You'll find 13 films that contain tin listed below together with their mean nearest-neighbour distance, minimum direct gap and ionisation energy, each calculated with r2SCAN using VASP 6.6.1.

<table>
<tr><th>crystal</th><th>crystal structure</th><th>film</th><th>mean nearest-neighbour distance (Å)</th><th>minimum direct gap (eV)</th><th>ionisation energy (eV)</th></tr>
<tr><td>HfSnO4(010)</td><td>Pnc2</td><td>7.3 Å</td><td>1.993</td><td>2.9</td><td>7.95</td></tr>
<tr><td>SnSiO4(010)</td><td>Cmmm</td><td>6.4 Å</td><td>1.841</td><td>2.3</td><td>7.84</td></tr>
<tr><td>Rb2SnBr6(111)</td><td>Fm-3m</td><td>18.4 Å</td><td>2.865</td><td>1.8</td><td>6.63</td></tr>
<tr><td>Sn3N4(0001)</td><td>P6_3/m</td><td>5.2 Å</td><td>2.005</td><td>0.3</td><td>5.82</td></tr>
<tr><td>CdSnP2(110)</td><td>I-42d</td><td>8.3 Å</td><td>2.499</td><td>1.4</td><td>5.47</td></tr>
<tr><td>CdSnAs2(110)</td><td>I-42d</td><td>8.6 Å</td><td>2.603</td><td>1.0</td><td>5.17</td></tr>
<tr><td>GeSnTeSe(11-20)</td><td>R3m</td><td>4.2 Å</td><td>2.675</td><td>1.5</td><td>4.94</td></tr>
<tr><td>GeSnN2(010)</td><td>Ima2</td><td>7.7 Å</td><td>1.904</td><td>2.1</td><td>4.76</td></tr>
<tr><td>Sn2Pb3Se4S(11-20)</td><td>R3m</td><td>6.4 Å</td><td>2.690</td><td>0.8</td><td>4.51</td></tr>
<tr><td>Mg3SnPb2Se6(010)</td><td>C2/m</td><td>12.4 Å</td><td>2.677</td><td>1.2</td><td>4.42</td></tr>
<tr><td>Sn4PbSe5(110)</td><td>I4/mmm</td><td>9.0 Å</td><td>2.930</td><td>0.5</td><td>4.20</td></tr>
<tr><td>Mg2Sn(111)</td><td>antifluorite</td><td>7.8 Å</td><td>2.873</td><td>1.6</td><td>3.58</td></tr>
<tr><td>KSnAs(10-10)</td><td>P6_3mc</td><td>7.1 Å</td><td>2.859</td><td>0.7</td><td>3.21</td></tr>
</table>

- Sn4PbSe5(110) has the largest mean nearest-neighbour distance in the table, at 2.930 Å, and SnSiO4(010) the smallest, at 1.841 Å.
- In most cases a larger mean nearest-neighbour distance goes with a lower ionisation energy, although there are exceptions.
- The trend breaks down for Rb2SnBr6(111) and GeSnN2(010). Although Rb2SnBr6(111) has the larger mean nearest-neighbour distance of the two (2.865 Å and 1.904 Å), its ionisation energy is higher than that of GeSnN2(010) (6.63 eV and 4.76 eV).
- With a mean nearest-neighbour distance of 2.865 Å, Rb2SnBr6(111) is very close to KSnAs(10-10) at 2.859 Å. Their ionisation energy is another matter, at 6.63 eV and 3.21 eV respectively.